The following 12 crystals that contain oxygen were calculated with PBEsol in the unnamed plane-wave code. The table gives their static permittivity, effective electron mass and elastic constant C13.

\begin{tabular}{lrrrr}
\hline
crystal & structure & static relative permittivity & electron mass (mₑ) & C13 (GPa) \\
\hline
MgZnO2 & R3m & 8 & 0.24 & 82.51 \\
ScGaIn2O6 & P-6m2 & 15 & 0.24 & 113.78 \\
Zn2AlInO5 & P6\_3/mmc & 10 & 0.25 & 120.73 \\
ScIn3O6 & R3 & 15 & 0.27 & 116.75 \\
TiZn2PbO6 & R3 & 31 & 0.38 & 113.61 \\
HfZnO3 & R-3 & 21 & 0.39 & 101.22 \\
LaScO3 & P-6m2 & 17 & 0.52 & 51.23 \\
LiAgB2O4 & I-4 & 13 & 0.55 & 144.23 \\
LiPbBO4 & I-4 & 11 & 0.59 & 59.12 \\
CuScO2 & R-3m & 14 & 0.64 & 109.01 \\
LiTaO2 & P6\_3/mmc & 14 & 1.41 & 46.43 \\
Ti2SiGeO8 & I-4m2 & 30 & 3.79 & 172.15 \\
\hline
\end{tabular}

Across the table, Ti2SiGeO8 is at the top end of the elastic constant C13 range with 172.15 GPa, and LiTaO2 is at the bottom end with 46.43 GPa. No consistent trend links the elastic constant C13 to the static permittivity across these crystals. Despite a similar elastic constant C13 of 113.78 GPa for ScGaIn2O6 and 113.61 GPa for TiZn2PbO6, the two differ in static permittivity: 15 against 31.